This page collects the density and volume per atom of 11 elemental crystals, as calculated with revPBE in the unnamed code.

```json
[
  {"crystal": "B (Pm-3n)", "density (g/cm³)": 2.88, "volume per atom (Å³)": 6.2},
  {"crystal": "Fe (fcc)", "density (g/cm³)": 8.89, "volume per atom (Å³)": 10.4},
  {"crystal": "Co (hcp)", "density (g/cm³)": 8.82, "volume per atom (Å³)": 11.1},
  {"crystal": "Ni (bcc)", "density (g/cm³)": 8.74, "volume per atom (Å³)": 11.2},
  {"crystal": "Cr (bcc)", "density (g/cm³)": 7.36, "volume per atom (Å³)": 11.7},
  {"crystal": "Pd (Pm-3n)", "density (g/cm³)": 10.96, "volume per atom (Å³)": 16.1},
  {"crystal": "W (Pm-3n)", "density (g/cm³)": 18.49, "volume per atom (Å³)": 16.5},
  {"crystal": "Pd (Pm-3m)", "density (g/cm³)": 9.65, "volume per atom (Å³)": 18.3},
  {"crystal": "Bi (Pm-3m)", "density (g/cm³)": 9.65, "volume per atom (Å³)": 36.0},
  {"crystal": "Bi (diamond)", "density (g/cm³)": 6.98, "volume per atom (Å³)": 49.7},
  {"crystal": "Rb (Pm-3m)", "density (g/cm³)": 1.32, "volume per atom (Å³)": 107.8}
]
```

In this set, Rb has the lowest density, at 1.32 g/cm³, and W the highest density, at 18.49 g/cm³. Knowing the volume per atom of a crystal in this table tells one little about its density. For reference, density equals mean atomic mass over volume per atom. If the mass is in u and the volume in Å³, the factor 1.6605 converts the result to g/cm³.